### Calculated surface energy and mean nearest-neighbour distance for films that contain aluminium

For 14 films that contain aluminium, I calculated the surface energy and mean nearest-neighbour distance with PET-MAD-S 1.6 in UPET, and the results are in the table below.

```
crystal            crystal structure    film  surface energy (J/m²)  mean nearest-neighbour distance (Å)
Al5Cu(001)                      P2/m   6.7 Å                   0.97                                 2.70
HfNbAl6(010)                    C2/m   3.9 Å                   1.94                                 2.66
AlGa2B3N6(010)                    Cm   4.3 Å                   1.40                                 1.57
AlPt3(101)                    I4/mcm   6.7 Å                   1.75                                 2.60
SrAlGe(11-20)                  P-6m2   8.7 Å                   0.92                                 2.78
Zn2Al3(010)                     Immm  14.2 Å                   1.07                                 2.75
AlAg(11-20)                     R-3m   4.4 Å                   1.17                                 2.78
AlGaPN(11-20)                   P3m1   7.0 Å                   0.46                                 1.97
Al3Cu(010)                      C2/m   5.6 Å                   1.19                                 2.57
Al2GaInSb4(11-20)                R3m   6.6 Å                   0.58                                 2.67
Li9Al4(100)                      P-1   4.3 Å                   0.79                                 2.71
AlP(10-10)                  wurtzite  13.5 Å                   0.90                                 2.33
MgAl2(10-11)                   P-3m1   7.6 Å                   0.78                                 2.83
Al6As5P(10-10)                  P31m  12.0 Å                   0.78                                 2.41
```

The surface energy and the mean nearest-neighbour distance don't seem to be related in any clear way here.